This table covers 9 sheets that contain selenium. Its columns give the effective electron mass and minimum direct gap. The numbers come from optB88-vdW calculations run in CP2K. The crystal structures were relaxed before these calculations. This was done with another method, PBE+D3(BJ).

```
crystal,form,electron mass (mₑ),minimum direct gap (eV)
In3Se2S,2 layers,0.2,1.137
BiSbTe2Se,2 layers,0.1,0.440
WMoTeSe3,single layer,0.5,1.373
Ga2TeSe,3 layers,0.1,0.571
Bi2Sb2Te4SeS,2 layers,0.1,0.475
HfSn2Se6,single layer,0.4,0.865
WMoSe4,2 layers,0.7,1.327
GaInTeSe,2 layers,0.2,0.908
WMo2Se4S2,single layer,0.6,1.629
```

The effective electron mass and the minimum direct gap tend to move together. Where the effective electron mass is larger, the minimum direct gap is usually larger too. A few crystals may not follow this. Be careful with this trend. For HfSn2Se6, the effective electron mass is 0.4 mₑ and the minimum direct gap is 0.865 eV. For In3Se2S, the effective electron mass is 0.2 mₑ and the minimum direct gap is 1.137 eV. Here the larger effective electron mass comes with a minimum direct gap that is smaller. Now split the table into two groups. 3 crystals contain molybdenum. Their mean effective electron mass is 0.6 mₑ. The remaining crystals have a mean effective electron mass of 0.2 mₑ.